## Table of volume per atom and density for crystals that contain tungsten

For 11 crystals that contain tungsten we computed the volume per atom and density with r2SCAN in VASP, and the results are collected in the table.

```
crystal            volume per atom (Å³)  density (g/cm³)
WSb2 (C2/m)                      21.541            10.98
NbW2Mo2 (Cm)                     16.180            13.39
RuW3Mo2 (Amm2)                   15.569            15.01
TiAl6W (C2/m)                    15.105             5.41
WSi2 (P6_222)                    13.306             9.98
W2MoTeO12 (P1)                   13.284             6.12
VW3Si8 (P2/m)                    13.229             8.65
RbKW2O6 (Fm-3m)                  12.387             7.89
Co3Ni3PtW (P-4m2)                11.863            12.80
HfWMo2N4 (P3m1)                  10.434            12.14
WSiN2 (P3m1)                     10.414             9.57
```

Sorted from the largest volume per atom to the smallest volume per atom, the list starts with WSb2 at 21.541 Å³ and ends with WSiN2 at 10.414 Å³. In this table the density and the volume per atom show no clear relation to each other. Keep in mind that density is simply the mean atomic mass over the volume per atom. If the mass is in u and the volume in Å³, a factor of 1.6605 converts the result to g/cm³.